Computed formation energy, maximum zone-centre phonon frequency without LO shift, elastic constant C12 and elastic constant C11 for a set of crystals of two elements

This table contains 6 crystals of two elements. Their formation energy, maximum zone-centre phonon frequency without LO shift, elastic constant C12 and elastic constant C11 were not taken from experiment but calculated with optB88-vdW in CP2K 2026.2.

```
crystal            formation energy (eV/atom)  max. phonon at Γ, no LO shift (cm⁻¹)  C12 (GPa)  C11 (GPa)
HfS2 (CdI2 type)                      −1.8738                                   329       28.3        146
Ge3Sb4 (Fd-3m)                         0.3247                                   166       41.0         42
SiS2 (CdI2 type)                      −0.6794                                   557       44.3        198
PdTe (NiAs type)                      −0.2516                                   157       88.5        121
LiAu2 (CdI2 type)                     −0.3547                                   411      112.9        161
RuSi (CsCl type)                      −0.4102                                   196      119.5        474
```

A tendency is seen for the maximum zone-centre phonon frequency without LO shift to be lower where the formation energy is higher. An exception to this tendency is Ge3Sb4: its formation energy is higher than that of PdTe (0.3247 eV/atom against −0.2516 eV/atom), yet its maximum zone-centre phonon frequency without LO shift is higher (166 cm⁻¹ against 157 cm⁻¹).